# Calculated mean nearest-neighbour distance, elastic constant C33 and bulk modulus of crystals of space group P3m1

The table below lists the mean nearest-neighbour distance, elastic constant C33 and bulk modulus of 15 crystals of space group P3m1. All values were calculated with r2SCAN+D3(BJ) in VASP.

| crystal | mean nearest-neighbour distance (Å) | C33 (GPa) | bulk modulus (GPa) |
|---|---|---|---|
| GaInSb2 | 2.6962 | 108.5 | 49 |
| AlGaInAs3 | 2.4696 | 147.0 | 70 |
| HfSeS | 2.5879 | 37.1 | 37 |
| In4TeSeS2 | 2.6371 | 29.1 | 26 |
| AlGaInSb3 | 2.6770 | 103.9 | 51 |
| AlSiPS | 2.2800 | 31.1 | 38 |
| Be2AsI | 2.2540 | 37.0 | 36 |
| Mg2AsCl | 2.5134 | 99.4 | 50 |
| AlGaIn2Sb4 | 2.7128 | 104.7 | 50 |
| GeSeS | 2.4653 | 32.4 | 40 |
| InAlSb2 | 2.7061 | 106.8 | 51 |
| Al4TeSeS2 | 2.4330 | 31.9 | 31 |
| AlGaIn2P4 | 2.4171 | 171.1 | 81 |
| ZrSeS | 2.6043 | 38.4 | 36 |
| Ga4TeSeS2 | 2.4282 | 34.4 | 32 |

As a general tendency, the elastic constant C33 is higher where the bulk modulus is higher. Here is one case that does not fit: the bulk modulus is 40 GPa for GeSeS and 36 GPa for ZrSeS, while the elastic constant C33 is 32.4 GPa for GeSeS and 38.4 GPa for ZrSeS, so GeSeS has the lower elastic constant C33 of the two.